### Table of band gaps for crystals that contain nitrogen

This page collects the band gaps of 9 crystals that contain nitrogen, as calculated with r2SCAN in the unnamed code. Structures were not relaxed in these runs but taken from a prior relaxation with PBEsol. The mean atomic mass is not a calculated result. It follows directly from the chemical formula.

```
crystal	band gap (eV)	mean atomic mass (u)
ZrWN (P4/nmm)	0.0	96.4
CrW2MoN4 (Cm)	0.0	71.5
Hf4VCr2N7 (C2/m)	0.0	69.1
HfVN2 (P-6m2)	0.0	64.4
Ga4InN5 (R-3m)	1.1	46.4
YAl3In2N6 (Cm)	2.0	40.3
Al3GaIn2N6 (Cm)	2.1	38.7
V3Al3N8 (Pm)	0.6	24.7
BC2N (P222_1)	2.5	12.2
```

The band gap and the mean atomic mass run roughly against each other in this table, in that a larger band gap usually comes with a lower mean atomic mass. Comparing YAl3In2N6 and V3Al3N8 shows an exception. The band gap is larger for YAl3In2N6 (2.0 eV) than for V3Al3N8 (0.6 eV). The mean atomic mass, however, is higher for YAl3In2N6 (40.3 u) than for V3Al3N8 (24.7 u). The 3 crystals that contain indium have a mean band gap of 1.7 eV, compared with 0.5 eV for the rest.